### Computed values of volume per atom and elastic constant C12 across crystals that contain antimony

Calculations with PBEsol in GPAW were carried out for 9 crystals that contain antimony. The table gives the resulting volume per atom and elastic constant C12. The mean atomic mass listed in the table is not a result of the calculations but follows directly from the chemical formula.

```
crystal             volume per atom (Å³)  mean atomic mass (u)  C12 (GPa)
Ga6SbAs5 (P31m)                    23.86                 76.23         45
LiPd2Sb (Heusler)                  15.49                 85.39        116
B3BiSbAs (P3m1)                    17.13                 73.02         49
Al3SbAs2 (P3m1)                    24.94                 58.76         40
Ag3Sb (Cu3Au type)                 18.51                111.34         86
In3SbAsP (P3m1)                    29.09                 95.35         38
InBSb2 (P-4m2)                     25.13                 92.29         43
Al2SbAs (P-4m2)                    25.92                 62.66         26
Na3Sb (Fm-3m)                      25.76                 47.68         20
```

Crystals with a larger volume per atom tend to have a lower elastic constant C12, although the relation is not strict. Not every pair follows the trend, however. In3SbAsP has a larger volume per atom than Na3Sb, with 29.09 Å³ compared with 25.76 Å³, but its elastic constant C12 of 38 GPa is higher than the 20 GPa of Na3Sb. Averaged over the 5 crystals that contain arsenic, the elastic constant C12 is 40 GPa. For the others, the average is 66 GPa.